Films with (110) faces that contain oxygen: band gap, maximum atomic spin moment and surface energy

The following table brings together 8 films with (110) faces that contain oxygen, with band gap, maximum atomic spin moment and surface energy for each, as calculated with r2SCAN in the unnamed program.

\begin{tabular}{lrrrrr}
\hline
crystal & crystal structure & film & band gap (eV) & max. spin moment of an atom (μB) & surface energy (J/m²) \\
\hline
VO2(110) & P4\_2/mnm & 6.4 Å & 0.0 & 0.905 & 0.296 \\
Ba2FeBiO6(110) & Fm-3m & 11.7 Å & 0.0 & 2.871 & 0.805 \\
NiAsO4(110) & I4\_1md & 13.2 Å & 0.2 & 1.004 & 0.774 \\
NbVO4(110) & I4\_1md & 7.0 Å & 0.5 & 1.469 & 1.147 \\
NiMoO4(110) & Cmcm & 4.7 Å & 1.3 & 1.628 & 0.679 \\
MgVO3(110) & Cmcm & 14.0 Å & 1.4 & 0.790 & 1.292 \\
NiWO4(110) & P2/c & 10.6 Å & 1.6 & 1.666 & 0.983 \\
TaCrO4(110) & I4\_1md & 7.0 Å & 1.8 & 2.397 & 1.471 \\
\hline
\end{tabular}

At one end of the range stands Ba2FeBiO6(110), whose maximum atomic spin moment of 2.871 μB is the largest here. At the other end is MgVO3(110), with 0.790 μB. No consistent relation between the maximum atomic spin moment and the surface energy emerges from these values. A mean maximum atomic spin moment of 1.055 μB for the 3 crystals that contain vanadium stands against 1.913 μB for all the others.